Using SIESTA 5.4.2 with LDA, we calculated the mean nearest-neighbour distance and density of 7 crystals that contain gallium. The table summarizes the values. The mean atomic mass in the table is not a result of the calculations. It follows directly from the formula.

```
crystal	structure	mean nearest-neighbour distance (Å)	mean atomic mass (u)	density (g/cm³)
GaIn3Te4	I422	2.97	115.57	6.7
Ga2In2AsN3	Pmm2	2.10	60.75	6.5
GaAlSb2	R-3m	2.84	85.06	6.1
GaCuO2	R3m	1.89	41.32	6.0
AlGa4Sb3N2	R3m	2.26	69.92	5.6
Sc3GaN4	P4/mmm	2.16	32.58	5.1
VGaS4	Cmmm	2.31	41.48	3.8
```

In most cases, a higher mean atomic mass goes together with a larger mean nearest-neighbour distance. Compare Ga2In2AsN3 and Sc3GaN4: the mean atomic mass is higher for Ga2In2AsN3 (60.75 u as opposed to 32.58 u), yet the mean nearest-neighbour distance of Ga2In2AsN3 is smaller, at 2.10 Å against 2.16 Å. The largest mean nearest-neighbour distance in the table belongs to GaIn3Te4 (2.97 Å), and the smallest belongs to GaCuO2 (1.89 Å).